Results for crystals with the Heusler structure: density of states near the Fermi level, lattice parameter a and density

In this experiment the density of states near the Fermi level, lattice parameter a and density of 9 crystals with the Heusler structure were computed with optB86b-vdW, and VASP was used for all runs. The table collects the results.

```
crystal	DOS within 0.2 eV of the Fermi level (states/eV per atom)	a (Å)	density (g/cm³)
Cr2GaCo	1.22	5.83	7.8
LiAl2Rh	0.37	6.02	5.0
VNi2Si	0.85	5.68	7.1
Al2RhOs	0.31	6.00	10.7
LiCd2Pt	0.33	6.51	10.3
Ni2ReSi	1.19	5.78	11.4
MnNi2Si	0.70	5.66	7.4
MnGaPd2	0.50	6.14	9.7
Cr2TlCo	1.56	6.22	10.1
```

Sorting by density of states near the Fermi level does not put the lattice parameter a values into any recognisable order. No crystal here exceeds Cr2TlCo in density of states near the Fermi level, which reaches 1.56 states/eV per atom, and none falls below Al2RhOs, which comes to 0.31 states/eV per atom.